# Calculated mean nearest-neighbour distance and density of states near the Fermi level, sheets that contain gallium

Calculations with PBE in SIESTA 5.4.2 gave the mean nearest-neighbour distance and density of states near the Fermi level of 6 sheets that contain gallium, which are listed in the table.

| crystal | mean nearest-neighbour distance (Å) | DOS within 0.2 eV of the Fermi level (states/eV per atom) |
|---|---|---|
| NaGaSeS | 2.65 | 1.332 |
| GaAgSeS | 2.50 | 0.912 |
| GaAuSeS | 2.48 | 0.759 |
| GaGeSbTe4 | 2.93 | 0.379 |
| GaSbTe3 | 2.92 | 0.376 |
| GaGeBiTe4 | 2.94 | 0.338 |

The density of states near the Fermi level ranged from 0.338 states/eV per atom for GaGeBiTe4 to 1.332 states/eV per atom for NaGaSeS. Where the mean nearest-neighbour distance was larger, the density of states near the Fermi level was mostly lower. An example that did not follow was NaGaSeS against GaAuSeS. The mean nearest-neighbour distance was 2.65 Å for NaGaSeS and 2.48 Å for GaAuSeS, yet the density of states near the Fermi level of NaGaSeS (1.332 states/eV per atom) was higher than that of GaAuSeS (0.759 states/eV per atom). The 3 crystals that contain sulfur averaged 1.001 states/eV per atom in density of states near the Fermi level, while all other crystals averaged 0.364 states/eV per atom.